Table of substitution energy, change in volume per atom and distance to the site's neighbours for point defects in crystals that contain indium

Below are 7 point defects in crystals that contain indium. For each, the substitution energy, change in volume per atom and distance to the site's neighbours are given. The values come from PBEsol calculations in VASP.

| crystal | crystal structure | defect | substitution energy (eV) | change in volume (%) | mean distance to neighbours (Å) |
|---|---|---|---|---|---|
| Sc3In2N5 | C2/m | C-doped, cell of 30 atoms | 3.874 | 0.758 | 2.275 |
| InN | wurtzite | C-doped, −1.5% biaxial strain in the (0001) plane, cell of 36 atoms | 3.258 | 0.468 | 2.149 |
| Ga3InCd2O8 | R-3m | Cl-doped, cell of 28 atoms | 2.320 | 4.885 | 2.533 |
| Ga4In3P7 | Cm | Pb-doped, cell of 28 atoms | 1.583 | 1.618 | 2.670 |
| AlGa2In3As6 | P-4m2 | Si-doped, cell of 24 atoms | 1.336 | −0.340 | 2.497 |
| In4SeS3 | Pm | I-doped, cell of 32 atoms | 0.745 | 0.646 | 3.027 |
| Sc9ZrIn2 | P4/mmm | Hf-doped, cell of 24 atoms | 0.022 | −0.405 | 3.150 |

As a rule, the distance to the site's neighbours is smaller where the substitution energy is higher. The rule is not strict. Compare C-doped Sc3In2N5 and C-doped InN. The substitution energy of C-doped Sc3In2N5 is higher: 3.874 eV against 3.258 eV. But its distance to the site's neighbours is larger: 2.275 Å against 2.149 Å. The substitution energy ranges from 0.022 eV for Hf-doped Sc9ZrIn2 to 3.874 eV for C-doped Sc3In2N5.

Defect energies here are for neutral defects. Atoms are exchanged with the pure elements.